Calculated values of longitudinal speed of sound and volume per atom are tabulated for 15 crystals that contain magnesium. The method is rigid-ion Morse and the program LAMMPS. The mean atomic mass needs no calculation beyond the formula itself.

\begin{tabular}{lrrr}
\hline
crystal & longitudinal speed of sound (km/s) & mean atomic mass (u) & volume per atom (Å³) \\
\hline
Mg3ZnSi4O12 (C2) & 7.23 & 22.1 & 11.07 \\
Mg4SiGeO8 (P3m1) & 7.09 & 23.3 & 11.10 \\
Mg2ZnSiO5 (Cmme) & 7.98 & 24.7 & 10.60 \\
Mg3ZnO4 (P3m1) & 7.01 & 25.3 & 11.95 \\
Mg3Zn2O5 (C2/m) & 7.93 & 28.4 & 9.34 \\
MgCoO2 (R-3m) & 7.65 & 28.8 & 9.54 \\
Mg2Zn2SiGeO8 (Imm2) & 7.86 & 29.1 & 9.88 \\
Mg4ZnNi3O8 (P-6m2) & 6.86 & 29.2 & 11.10 \\
Mg3ZnGe2O8 (P-3m1) & 6.01 & 29.4 & 11.30 \\
Mg3ZnGe2O8 (R-3m) & 7.80 & 29.4 & 10.29 \\
MgCr4NiO8 (F-43m) & 7.79 & 29.9 & 10.53 \\
Mg3Co5O8 (P3m1) & 6.12 & 31.0 & 12.01 \\
MgCo2O3 (P3m1) & 6.09 & 31.7 & 12.01 \\
MgZn3Ge2O8 (R-3m) & 7.20 & 35.3 & 10.12 \\
Mg2TiSn3O10 (Cm) & 7.04 & 38.3 & 12.64 \\
\hline
\end{tabular}

There is a general tendency for the longitudinal speed of sound to decrease as the volume per atom increases. The tendency does not hold for Mg2ZnSiO5 and MgCoO2. Although Mg2ZnSiO5 has the larger volume per atom of the two (10.60 Å³, 9.54 Å³), its longitudinal speed of sound of 7.98 km/s is higher than the 7.65 km/s of MgCoO2. Mg2ZnSiO5 has the highest longitudinal speed of sound in the table (7.98 km/s) and Mg3ZnGe2O8 (P-3m1) the lowest (6.01 km/s). Splitting the table, the 3 crystals that contain cobalt average 6.62 km/s in longitudinal speed of sound, while the others average 7.32 km/s.